**Maximum zone-centre phonon frequency without LO shift, Poisson's ratio and Young's modulus of crystals of space group Imm2**

For 14 crystals of space group Imm2, the table reports the maximum zone-centre phonon frequency without LO shift, Poisson's ratio and Young's modulus, computed at the PET-OMat-S level in UPET.

| crystal | max. phonon at Γ, no LO shift (cm⁻¹) | Poisson's ratio | Young's modulus (GPa) |
|---|---|---|---|
| Mg2HgTe3 | 242 | 0.35 | 30 |
| Cd5Te4Se | 167 | 0.33 | 37 |
| Cd5Se4S | 253 | 0.35 | 42 |
| Hg7SeS6 | 256 | 0.34 | 45 |
| MgCdHg3S5 | 329 | 0.35 | 46 |
| Ga2InSb2As | 232 | 0.26 | 66 |
| AlGaInAs3 | 348 | 0.26 | 82 |
| Be4CdSe4S | 581 | 0.25 | 102 |
| ScGaInN3 | 616 | 0.32 | 145 |
| AlGa2P2N | 494 | 0.24 | 150 |
| As3N5 | 918 | 0.18 | 157 |
| TiTaVB3 | 652 | 0.29 | 277 |
| CoNiRu | 266 | 0.25 | 300 |
| VMoN2 | 640 | 0.26 | 523 |

Separating the 3 crystals that contain mercury from the others gives mean values of the Poisson's ratio of 0.35 and 0.27, respectively. As a tendency, the Young's modulus is lower for crystals whose Poisson's ratio is higher. One case that departs from this is TiTaVB3, whose Poisson's ratio of 0.29 exceeds the 0.25 of Be4CdSe4S, while its Young's modulus of 277 GPa is higher than the 102 GPa of Be4CdSe4S.